### Results for transverse speed of sound, elastic constant C44 and longitudinal speed of sound of crystals that contain barium

This table contains 19 crystals that contain barium. Their transverse speed of sound, elastic constant C44 and longitudinal speed of sound were computed in the unnamed code with PBEsol.

| crystal | structure | transverse speed of sound (km/s) | C44 (GPa) | longitudinal speed of sound (km/s) |
|---|---|---|---|---|
| BaPbO2 | R-3m | 1.54 | 12 | 3.2 |
| BaCuTe2 | P4/nmm | 1.60 | 13 | 3.1 |
| BaHfZn2 | P4/mmm | 1.90 | 34 | 3.4 |
| Ba2HfSe4 | I4/mmm | 2.06 | 18 | 3.8 |
| Ba6SiGeO2 | P4/mmm | 2.26 | 25 | 3.9 |
| Ba2Fe2H2Se2O | I4/mmm | 2.35 | 38 | 4.2 |
| Ba3Lu2O6 | I4/mmm | 2.36 | 39 | 4.5 |
| Ba3In2Cl2O5 | I4/mmm | 2.38 | 26 | 4.5 |
| Ba3In2O5F2 | I4/mmm | 2.41 | 30 | 4.8 |
| BaCu2S2 | I4/mmm | 2.42 | 31 | 4.6 |
| Ba2CaWO6 | I4/m | 2.54 | 21 | 5.2 |
| Ba3AlO5 | I4/mcm | 2.55 | 50 | 4.7 |
| Ba2FeBiO6 | Fm-3m | 2.97 | 55 | 5.5 |
| BaMgAl3 | I-4m2 | 3.29 | 46 | 5.4 |
| Ba3HfSn2O9 | P-3m1 | 3.59 | 101 | 6.2 |
| Ba2GaSbO6 | P4/mmm | 3.67 | 103 | 6.2 |
| Ba4Zr3SnO12 | P4/mmm | 3.87 | 87 | 6.7 |
| Ba3HfTi2O9 | P-3m1 | 3.98 | 111 | 6.8 |
| KBaV2O6 | Fm-3m | 4.79 | 135 | 8.1 |

Of all entries, KBaV2O6 has the highest longitudinal speed of sound, at 8.1 km/s, while BaCuTe2 has the lowest, at 3.1 km/s. A tendency is seen for the longitudinal speed of sound to rise with the transverse speed of sound: a higher transverse speed of sound mostly goes with a higher longitudinal speed of sound.

Against the trend, a higher transverse speed of sound is found for BaCuTe2 than for BaPbO2 (1.60 km/s and 1.54 km/s), whereas the longitudinal speed of sound of BaCuTe2 is lower: 3.1 km/s, compared with 3.2 km/s. For the 14 entries that contain oxygen, the mean longitudinal speed of sound comes to 5.3 km/s. The other entries give a mean of 4.1 km/s.

It is not shown by calculations of this kind whether all of these crystals can be made, and some of them exist only on paper.